# Computed formation energy, mean nearest-neighbour distance and density of crystals that contain molybdenum

Listed: 9 crystals that contain molybdenum, with their formation energy, mean nearest-neighbour distance and density from r2SCAN-L calculations in VASP 6.6.1. Mean atomic mass: taken from the formula, not from the calculations.

```
crystal	formation energy (eV/atom)	mean nearest-neighbour distance (Å)	mean atomic mass (u)	density (g/cm³)
CrMoP2 (P-3m1)	-0.50	2.37	52.47	6.450
Mo2SiGe (Cmmm)	0.18	2.53	73.15	8.063
HfMoSi2C4 (P3m1)	0.01	1.95	47.33	6.386
TiTaMo4 (Cmmm)	-0.17	2.73	102.10	10.484
ZrMoN2 (P312)	-1.01	2.23	53.80	7.982
VMoSi2C4 (P3m1)	0.00	1.91	31.39	4.662
Mo3Sn (Pm-3n)	0.07	2.63	101.64	10.104
MoP (NiAs type)	-0.58	2.47	63.46	7.205
TaMoCN (Pmm2)	-0.74	2.21	75.73	11.749
```

Mean nearest-neighbour distance and mean atomic mass mostly rise together: a larger mean nearest-neighbour distance usually means a higher mean atomic mass. Counterexample: CrMoP2 and TaMoCN. Mean nearest-neighbour distance: 2.37 Å and 2.21 Å. Mean atomic mass: 52.47 u and 75.73 u. So CrMoP2 has the larger mean nearest-neighbour distance and yet the lower mean atomic mass. Mean nearest-neighbour distance: maximum 2.73 Å (TiTaMo4), minimum 1.91 Å (VMoSi2C4).